With SIESTA 5.4.2, the electron affinity, ionisation energy and band gap were computed at the PBEsol+D3(BJ) level for 9 films that contain arsenic, which are collected in the following table. Prior to these calculations, all structures were relaxed with PBEsol.

```
crystal             crystal structure    film  electron affinity (eV)  ionisation energy (eV)  band gap (eV)
Al3SbAs2(100)                    Imm2   4.1 Å                   3.580                    5.34           1.76
Al2GaIn2As5(11-20)                R3m   4.1 Å                   3.543                    5.29           1.74
Ga3As2P(100)                   Pmn2_1   4.0 Å                   3.577                    5.26           1.68
Al3GaInAs5(100)                  Imm2   4.1 Å                   3.625                    5.18           1.56
Ga2AsP(11-20)                     R3m   5.9 Å                   4.877                    5.10           0.23
In5As2P3(11-20)                   R3m   6.3 Å                   4.558                    5.06           0.50
Al2B2SbAs3(010)                    Cm   9.3 Å                   4.368                    4.84           0.48
K4ZnAs2(11-20)                   R-3m  11.4 Å                   1.661                    2.27           0.61
KSr2AsI2(11-20)                 P-6m2   6.7 Å                   1.760                    2.07           0.31
```

A tendency is seen for the ionisation energy to be higher where the band gap is larger. An exception to this tendency is K4ZnAs2(11-20): its band gap is larger than that of Ga2AsP(11-20) (0.61 eV against 0.23 eV), yet its ionisation energy is lower (2.27 eV against 5.10 eV). Of the crystals listed, 4 contain aluminium. Their mean band gap is 1.39 eV, against 0.67 eV for the remaining entries. Among the listed crystals, the band gap of Al3SbAs2(100) is largest and that of Ga2AsP(11-20) is smallest, with 1.76 eV and 0.23 eV respectively.